The electron affinity, minimum direct gap and ionisation energy of films that contain bismuth

For 7 films that contain bismuth, the electron affinity, minimum direct gap and ionisation energy were calculated with PBEsol using CP2K, and the results are given in the following table. Prior to these calculations, PBE had been used to relax the crystal structures.

```
crystal,crystal structure,film,electron affinity (eV),minimum direct gap (eV),ionisation energy (eV)
NaBiSeS(100),Pmn2_1,4.2 Å,3.057,1.323,4.37
LiBiO3(11-20),R-3c,5.5 Å,6.828,0.360,7.19
RbBiO2(001),C2/c,5.0 Å,2.120,2.294,4.40
InBiO3(100),Pnma,6.1 Å,4.013,1.730,5.74
AgBiO2(110),Pmc2_1,10.6 Å,2.867,1.638,4.34
LuYBiAs(11-20),R3m,4.2 Å,3.736,0.896,4.36
Ga2InBiAs2(11-20),P3m1,6.4 Å,4.373,0.264,4.64
```

The largest minimum direct gap in the table was that of RbBiO2(001) (2.294 eV), and the smallest was that of Ga2InBiAs2(11-20) (0.264 eV). Crystals with a larger electron affinity tended to have a smaller minimum direct gap. Compared with NaBiSeS(100), InBiO3(100) had a larger electron affinity, 4.013 eV against 3.057 eV, and yet a larger minimum direct gap, 1.730 eV against 1.323 eV, contrary to the tendency. For the 4 crystals in the table that contain oxygen, the minimum direct gap averaged 1.506 eV. The remaining crystals averaged 0.828 eV.